The change in volume per atom and substitution energy of manganese-doped crystals

Here we compare 9 manganese-doped crystals by their change in volume per atom and substitution energy. The values are not measured but calculated, with PET-OMat-S in UPET 0.3.1.

| crystal | crystal structure | defect | change in volume (%) | substitution energy (eV) |
|---|---|---|---|---|
| Al2Ga3InN6 | P3m1 | Mn-doped, cell of 36 atoms | 0.611 | 3.2 |
| Tc | fcc | Mn-doped, cell of 27 atoms | −0.775 | 0.2 |
| Rh | fcc | Mn-doped, cell of 27 atoms | −0.525 | −0.5 |
| In2Pt | antifluorite | Mn-doped, cell of 24 atoms | −0.226 | 2.2 |
| TiCrN2 | P4/mmm | Mn-doped, cell of 32 atoms | 0.320 | 0.3 |
| FePd | R-3m | Mn-doped, cell of 32 atoms | 0.535 | −0.2 |
| Al7Co | P-1 | Mn-doped, cell of 32 atoms | 0.584 | 0.3 |
| NbCrW2P2 | P4mm | Mn-doped, cell of 24 atoms | −2.144 | 0.9 |
| Ti3Al5Co4 | Pm | Mn-doped, cell of 24 atoms | −1.133 | 0.9 |

No crystal in the table exceeds Mn-doped Al2Ga3InN6 in substitution energy, which reaches 3.2 eV there, and none falls below Mn-doped Rh, at −0.5 eV. There is no obvious connection here between substitution energy and change in volume per atom.

The defect energies are for neutral defects, with atoms exchanged with the pure elements.